The table lists band gap and mean nearest-neighbour distance for 11 crystals that contain oxygen, calculated with PBE in SIESTA 5.4.2.

```
crystal    structure  band gap (eV)  mean nearest-neighbour distance (Å)
Ir2RuWO8        Cmmm          0.000                               1.9648
Sr2NbPbO6     P4/mmm          0.000                               2.2383
SrCu2O3         Cmmm          0.000                               2.0468
La2BiO2       I4/mmm          0.000                               2.6597
AgBiO2          R-3m          0.922                               2.1772
Sr2HfTiO6     P4/mbm          1.914                               2.1361
PbTiO3           R3m          2.365                               2.0177
Mg5ZnO6         P2/m          3.330                               2.1348
LaScTa2O8         P2          3.875                               1.9910
SiO2        P4_2/mnm          4.778                               1.7836
SiO2          P3_221          5.711                               1.6360
```

Where the band gap is larger, the mean nearest-neighbour distance is smaller in most cases. Not every pair follows this. For Mg5ZnO6 the band gap is 3.330 eV, for Ir2RuWO8 it is 0.000 eV, yet the mean nearest-neighbour distance of Mg5ZnO6, at 2.1348 Å, is larger than the 1.9648 Å of Ir2RuWO8.

AgBiO2 against SrCu2O3 breaks the tendency too. The band gap of AgBiO2 is larger (0.922 eV vs. 0.000 eV), but its mean nearest-neighbour distance, 2.1772 Å, is larger than the 2.0468 Å of SrCu2O3. Mean band gap: 0.638 eV for the 3 crystals that contain strontium, 2.623 eV for the rest. Measured band gaps are usually larger than those calculated with PBE.